### Calculated volume per atom and density of crystals of space group R-3m

For 7 crystals of space group R-3m, the volume per atom and density were calculated with PBEsol, using Quantum ESPRESSO. The results are given in the table below. The mean atomic masses are obtained from the formulas, not from the calculations.

```
crystal	volume per atom (Å³)	density (g/cm³)	mean atomic mass (u)
KLaSe2	31.3	4.5	83.99
Sb4C3	18.3	6.8	74.72
HgSnSe2	24.3	8.2	119.31
Au2ClO3	16.1	8.2	79.56
AlGaAu6F12	13.9	9.0	75.33
FePd	13.3	10.1	81.13
HfNbN2	10.9	11.4	74.85
```

Crystals with a higher density tend to have a smaller volume per atom. One exception concerns HgSnSe2 and Sb4C3. The density is higher for HgSnSe2 (8.2 g/cm³) than for Sb4C3 (6.8 g/cm³), while the volume per atom of HgSnSe2, at 24.3 Å³, is larger than that of Sb4C3, at 18.3 Å³. HgSnSe2 is denser than Sb4C3 despite its larger volume per atom. Since density equals the mean atomic mass over the volume per atom, this follows from the heavier atoms of HgSnSe2, whose mean mass is 119.31 u against 74.72 u. The volume per atom is largest for KLaSe2, at 31.3 Å³, and smallest for HfNbN2, at 10.9 Å³.